Calculated longitudinal speed of sound and Poisson's ratio for crystals of space group Pmm2

The values in this table are longitudinal speed of sound and Poisson's ratio for 9 crystals of space group Pmm2, calculated in SevenNet at the SevenNet-l3i5 level. Unlike the other columns, the mean atomic mass does not depend on the calculations. It is given by the formula.

```
crystal	longitudinal speed of sound (km/s)	Poisson's ratio	mean atomic mass (u)
CdAg2Pb	2.46	0.452	134
MnCoCu3Pd3	4.57	0.357	78
Fe3CoNi5Pt3	4.86	0.346	92
Ti2WMoSi4	6.03	0.341	61
Al2In2Sb3As	3.76	0.329	90
Al4SbAsP2	5.79	0.294	46
In4SbAsP2	3.95	0.287	90
Si7C	8.00	0.285	26
Ga4SbAsP2	4.64	0.284	67
```

The highest longitudinal speed of sound in the table belongs to Si7C (8.00 km/s), and the lowest to CdAg2Pb (2.46 km/s). In most cases, a crystal whose mean atomic mass is higher has a longitudinal speed of sound that is lower.

Fe3CoNi5Pt3 and MnCoCu3Pd3 are a case where the trend breaks. Although Fe3CoNi5Pt3 has the higher mean atomic mass, at 92 u versus 78 u, its longitudinal speed of sound is higher, at 4.86 km/s versus 4.57 km/s. Going down the group in the series Al4SbAsP2 5.79 km/s, Ga4SbAsP2 4.64 km/s, In4SbAsP2 3.95 km/s, the longitudinal speed of sound falls at every step. Calculations of this kind do not tell us whether all of these crystals can actually be made, and some of them exist only on paper.